### Volume per atom, formation energy, density of states near the Fermi level and density across crystals of space group R3m, calculated values

I ran rev-vdW-DF2 calculations in VASP for 10 crystals of space group R3m and collected their volume per atom, formation energy, density of states near the Fermi level and density in the table below.

```
crystal     volume per atom (Å³)  formation energy (eV/atom)  DOS within 0.2 eV of the Fermi level (states/eV per atom)  density (g/cm³)
Si3SnC6                     10.9                        0.88                                                       0.21            4.197
GaB3As2N2                   11.5                       -0.13                                                       0.03            5.075
GaMo2C                      13.1                       -0.16                                                       0.54            8.645
GaB3Sb2N2                   13.9                        0.29                                                       0.13            5.576
ZrSi3Ge2C2                  15.2                        0.11                                                       0.40            4.714
NbSi4Ge4C                   19.5                        0.34                                                       0.39            4.319
CrPtTeS                     22.0                       -0.13                                                       0.50            7.667
ScGaGe2Te5                  28.2                       -0.42                                                       0.41            5.870
Sc2GeSnTe5                  30.0                       -0.73                                                       0.22            5.653
SiPbSb2                     35.1                        0.27                                                       0.30            5.660
```

The formation energy ranges from -0.73 eV/atom for Sc2GeSnTe5 to 0.88 eV/atom for Si3SnC6. Sorting the table by density puts most crystals in roughly the reverse order by formation energy, so a higher density usually means a lower formation energy. Not every crystal fits. Compared with Sc2GeSnTe5, CrPtTeS has a higher density (7.667 g/cm³ versus 5.653 g/cm³) but a higher formation energy (-0.13 eV/atom versus -0.73 eV/atom). Sc2GeSnTe5 and SiPbSb2 have nearly the same density (5.653 g/cm³ and 5.660 g/cm³) but clearly different formation energies (-0.73 eV/atom and 0.27 eV/atom).